This entry collects volume per atom and density for 13 crystals that contain iridium. None of the values is measured: I calculated all of them in GPAW 26.7.0 with PBE.

```
crystal	structure	volume per atom (Å³)	density (g/cm³)
PdIr	P-3m1	14.82	16.73
ZrTa2Co8Ir	Cm	12.69	12.18
BaCuIrAs2	I-4m2	21.91	8.23
VNiIr2Si4	P4/mmm	12.77	9.85
Pt3IrSi4	I4mm	14.61	12.64
CoPtIr2Si4	Pm	14.10	11.06
PdIr2	I4/mmm	14.74	18.43
V3Ir	Pm-3n	13.73	10.43
IrRu2	CdI2 type	14.00	15.59
Pt3IrSi2Ge2	Pm	15.86	12.81
LuYIr6B4	P6/mmm	13.47	15.01
NiIrSi4	P4/mmm	14.53	6.92
Al2CuIr	P4/mmm	13.58	9.47
```

The volume per atom ranges from 12.69 Å³ for ZrTa2Co8Ir to 21.91 Å³ for BaCuIrAs2. In this table the volume per atom and the density show no clear relation. The density of a crystal is its mean atomic mass in u divided by its volume per atom in Å³, times 1.6605 to give g/cm³.

Because PBE usually overestimates volumes slightly, the densities it gives are slightly too low. Whether all of these crystals can actually be made is not something such calculations reveal, and some exist only on paper.